**Crystals of space group Pm-3m that contain sulfur: band gaps**

This table gives band gaps for 15 crystals of space group Pm-3m that contain sulfur. None of these values are measured. They come from PBE calculations carried out in FLEUR. All structures used here were first relaxed with PBEsol. Unlike the other columns, the mean atomic mass follows from the chemical formula and needs no calculation.

<table>
<tr><th>crystal</th><th>mean atomic mass (u)</th><th>band gap (eV)</th></tr>
<tr><td>Pb4Te3S</td><td>155.46</td><td>0.000</td></tr>
<tr><td>Pb4SeS3</td><td>125.49</td><td>0.231</td></tr>
<tr><td>MgPb3S4</td><td>96.77</td><td>0.000</td></tr>
<tr><td>LaNd3S4</td><td>87.48</td><td>0.000</td></tr>
<tr><td>Sn3PbS4</td><td>86.45</td><td>0.000</td></tr>
<tr><td>Ba4S3O</td><td>82.69</td><td>1.526</td></tr>
<tr><td>Sn4SeS3</td><td>81.25</td><td>0.000</td></tr>
<tr><td>Ba4SO3</td><td>78.67</td><td>1.881</td></tr>
<tr><td>Sr4SeS3</td><td>65.70</td><td>2.356</td></tr>
<tr><td>Mg3PbS4</td><td>51.04</td><td>0.000</td></tr>
<tr><td>MgZn3S4</td><td>43.59</td><td>0.000</td></tr>
<tr><td>SrCa3S4</td><td>42.01</td><td>2.309</td></tr>
<tr><td>Ca4S3O</td><td>34.06</td><td>2.203</td></tr>
<tr><td>Ca4SO3</td><td>30.05</td><td>2.848</td></tr>
<tr><td>Li8Se3S</td><td>27.04</td><td>2.958</td></tr>
</table>

With mean atomic masses of 82.69 u and 81.25 u, Ba4S3O and Sn4SeS3 are hardly different in this respect. Their band gaps, 1.526 eV and 0.000 eV, are clearly apart. Crystals with a higher mean atomic mass mostly have a smaller band gap, though this is a tendency and not a strict rule.

The trend does not hold for Ba4S3O and MgZn3S4. The mean atomic mass is 82.69 u for Ba4S3O and 43.59 u for MgZn3S4, while the band gap is 1.526 eV and 0.000 eV respectively, so the band gap of Ba4S3O is larger. Of the crystals in the table, 3 contain calcium. Their mean band gap is 2.453 eV, while the others average 0.746 eV. With PBE, calculated band gaps tend to be smaller than measured ones, so the values here should be read with that in mind.